Table of band gap, density and mean nearest-neighbour distance for crystals that contain magnesium

The values in the following table are the band gap, density and mean nearest-neighbour distance of 13 crystals that contain magnesium. I obtained them from PBE calculations carried out in VASP.

| crystal | structure | band gap (eV) | density (g/cm³) | mean nearest-neighbour distance (Å) |
|---|---|---|---|---|
| MgHg3S2O2 | P3m1 | 0.0 | 7.2 | 2.327 |
| MgTa2O6 | P4_2/mnm | 2.9 | 7.6 | 2.005 |
| LiMgInNi | F-43m | 0.0 | 5.3 | 2.748 |
| MgZnSi2N4 | Pc | 3.4 | 3.9 | 1.832 |
| Ba2MgS3 | P-6 | 1.4 | 2.9 | 2.618 |
| MgZn6CdO8 | Cm | 0.8 | 5.3 | 2.010 |
| MgCu2SnS4 | P-3m1 | 0.0 | 3.6 | 2.249 |
| Mg3Cd4Te6Se | R3m | 0.7 | 4.7 | 2.800 |
| MgCu2SeS2 | P3m1 | 0.0 | 4.0 | 2.341 |
| Mg2Al2O5 | P-1 | 3.3 | 3.0 | 1.812 |
| MgTi2MnO6 | R3 | 1.2 | 4.2 | 1.926 |
| MgAl2Cu | Cmcm | 0.0 | 3.5 | 2.544 |
| Mg14HfSn | Amm2 | 0.0 | 2.9 | 3.097 |

The mean nearest-neighbour distance hardly differs between MgTa2O6 (2.005 Å) and MgZn6CdO8 (2.010 Å), yet the band gap does: 2.9 eV against 0.8 eV. A larger mean nearest-neighbour distance mostly goes with a smaller band gap in this table. The band gap of Ba2MgS3 is larger than that of MgCu2SnS4 (1.4 eV against 0.0 eV), even though Ba2MgS3 has the larger mean nearest-neighbour distance (2.618 Å against 2.249 Å). Taking only the 3 crystals that contain copper, I get a mean band gap of 0.0 eV. For the rest the mean is 1.4 eV.